Lattice parameters a of crystals with the rock-salt structure

For 9 crystals with the rock-salt structure, the lattice parameters a were obtained from PBE+D4 calculations carried out in the unnamed code, and the results are compiled below. Mean atomic masses were obtained from the formulae rather than from the calculations.

```
crystal  a (Å)  mean atomic mass (u)
VN       4.081                  32.5
FeO      4.286                  35.9
ScAs     5.424                  59.9
ZrS      5.188                  61.6
LaN      5.266                  76.5
PrN      5.006                  77.5
TbN      4.854                  86.5
TaC      4.456                  96.5
TaN      4.394                  97.5
```

The largest lattice parameter a is found for ScAs (5.424 Å), the smallest for VN (4.081 Å). The mean atomic mass and the lattice parameter a of the listed crystals do not appear to be correlated in any clear way.